## On the density of states near the Fermi level and defect formation energy of point defects in crystals that contain tin

The table below lists the density of states near the Fermi level and defect formation energy of 7 point defects in crystals that contain tin. All values were calculated with r2SCAN in the unnamed code.

```
crystal,crystal structure,defect,DOS within 0.4 eV of the Fermi level (states/eV per atom),defect formation energy (eV)
Si3Ge6Sn,R3m,"Sn-on-Ge antisite (site 6 of 6), cell of 30 atoms",0.0,0.251
Si4Sn3,R3m,"O interstitial, cell of 43 atoms",0.1,-3.809
In3Cu8Sn,R3m,"In vacancy (next to 12 Cu, 1 In and 3 Sn), cell of 35 atoms",0.3,0.419
Cu3Sn,P6_3/mmc,"Cu-on-Sn antisite, cell of 24 atoms",0.3,0.448
Cu2AuPd6Sn3,Pmmm,"Cu-on-Sn antisite (next to 2 Au, 2 Cu and 8 Pd), cell of 24 atoms",0.3,0.476
Zr2SnC,P6_3/mmc,"C interstitial, cell of 33 atoms",0.4,2.248
TaSn2,I4/mcm,"Ta vacancy, cell of 23 atoms",0.6,1.433
```

Of all crystals in the table, the C interstitial in Zr2SnC has the highest defect formation energy, at 2.248 eV. The lowest defect formation energy belongs to the O interstitial in Si4Sn3, at -3.809 eV. Crystals with a higher density of states near the Fermi level tend to have a higher defect formation energy as well. Compare the O interstitial in Si4Sn3 with the Sn-on-Ge antisite in Si3Ge6Sn. The density of states near the Fermi level is 0.1 states/eV per atom for the O interstitial in Si4Sn3 and 0.0 states/eV per atom for the Sn-on-Ge antisite in Si3Ge6Sn. The defect formation energy, however, is -3.809 eV for the O interstitial in Si4Sn3 and 0.251 eV for the Sn-on-Ge antisite in Si3Ge6Sn, so it is lower for the O interstitial in Si4Sn3. The defects are neutral. Their energies refer to atoms exchanged with the pure elements.